## Calculated densities of states near the Fermi level of crystals of space group I4/mmm

Calculations with LAK in VASP have given us the densities of states near the Fermi level of 17 crystals of space group I4/mmm, which are set out in the table below. Structural relaxation had already been carried out with PBEsol before these values were calculated. The column for mean atomic mass is derived from the formulas alone and required no calculation.

| crystal | DOS within 0.2 eV of the Fermi level (states/eV per atom) | mean atomic mass (u) |
|---|---|---|
| Sr2MoO4 | 0.33 | 48 |
| BaHg2As2 | 0.30 | 138 |
| Hf5C2N3 | 0.21 | 96 |
| MoSi2 | 0.06 | 51 |
| CaNi2As2 | 0.47 | 61 |
| LaFe2As2 | 0.62 | 80 |
| V2S5 | 0.60 | 37 |
| Nb2MoN3 | 0.52 | 54 |
| MgReBiSb | 0.66 | 135 |
| YCo2Si2 | 0.36 | 53 |
| Hf2NbN3 | 0.34 | 82 |
| TaGa3 | 0.15 | 98 |
| LaNi2P2 | 0.35 | 64 |
| ScCo2Si2 | 0.36 | 44 |
| CoNi2Si6 | 0.12 | 38 |
| TaPd3 | 0.32 | 125 |
| LaCo2Si2 | 0.46 | 63 |

Of all the entries, MgReBiSb shows the highest density of states near the Fermi level, namely 0.66 states/eV per atom, and MoSi2 the lowest, namely 0.06 states/eV per atom. Knowing the density of states near the Fermi level of a crystal in this table tells us little about its mean atomic mass.